Computed effective hole mass, mean nearest-neighbour distance, density and formation energy across a set of crystals that contain gallium

For each of 12 crystals that contain gallium, the following table gives the effective hole mass, mean nearest-neighbour distance, density and formation energy as calculated with r2SCAN in the unnamed plane-wave code.

```
crystal         structure  hole mass (mₑ)  mean nearest-neighbour distance (Å)  density (g/cm³)  formation energy (eV/atom)
LuSc3Al2Ga2O12         R3            3.20                               1.9416            5.590                       -3.22
ZnAl3GaCdO8           R3m            1.09                               1.9405            5.307                       -2.56
ScAlGa2O6           P-6m2            0.80                               1.9492            4.838                       -2.62
Ga5In3N8             P3m1            0.45                               1.9753            6.472                       -0.37
AlGa3Hg2Se4            Cm            0.44                               2.7015            5.700                       -0.56
Sc6AlGa3N10          Amm2            0.34                               2.1389            5.058                       -1.42
Ga2BP3             Cmc2_1            0.31                               2.1069            3.971                       -0.41
Al2Ga3In2BP8           Pm            0.27                               2.2970            3.823                       -0.41
Al3GaCd4As4S4         R3m            0.25                               2.4038            4.471                       -0.73
Ga5InP6                Cm            0.22                               2.3709            4.258                       -0.49
Al2GaSbAs2           P3m1            0.19                               2.4902            4.379                       -0.41
RbGaSbH              P3m1            0.13                               2.1672            4.377                       -0.43
```

At the upper end of the range of density lies Ga5In3N8 with 6.472 g/cm³, and at the lower end Al2Ga3In2BP8 with 3.823 g/cm³. There is a general tendency for the density to be higher where the effective hole mass is larger. One deviation concerns Ga2BP3 and Al2GaSbAs2, where the effective hole mass is larger for Ga2BP3 (0.31 mₑ, compared with 0.19 mₑ for Al2GaSbAs2) but the density of Ga2BP3 (3.971 g/cm³) is lower than that of Al2GaSbAs2 (4.379 g/cm³).

Calculations of this kind do not show whether all of these crystals can be made, and some of them exist only on paper.